### Electronic permittivity, isotopically pure lattice thermal conductivity at 300 K and Young's modulus calculated for crystals of space group I-4

Using VASP, the electronic permittivity, isotopically pure lattice thermal conductivity at 300 K and Young's modulus were calculated at the PBEsol level for 8 crystals of space group I-4, and the values are summarised in the following table.

```
crystal	electronic relative permittivity	lattice thermal conductivity at 300 K, single isotopes (W/(m K))	Young's modulus (GPa)
AlPSe4	7.307	2.1	34.2
AlPS4	5.456	5.9	40.2
AlAsO4	2.438	6.9	41.3
Al2CdSe4	6.480	4.5	51.0
Ga2CdS4	6.099	7.4	57.8
ZnGa2S4	6.254	13.2	75.7
Si9Ge	13.662	48.2	149.4
ScAl2InN4	6.009	36.9	186.1
```

At 186.1 GPa, the Young's modulus of ScAl2InN4 is the highest in the set. The lowest value, 34.2 GPa, belongs to AlPSe4. A higher isotopically pure lattice thermal conductivity at 300 K is, on the whole, accompanied by a higher Young's modulus. This tendency is not without exceptions. AlPS4 has a higher isotopically pure lattice thermal conductivity at 300 K than Al2CdSe4 (5.9 W/(m K) against 4.5 W/(m K)), yet its Young's modulus is lower (40.2 GPa against 51.0 GPa).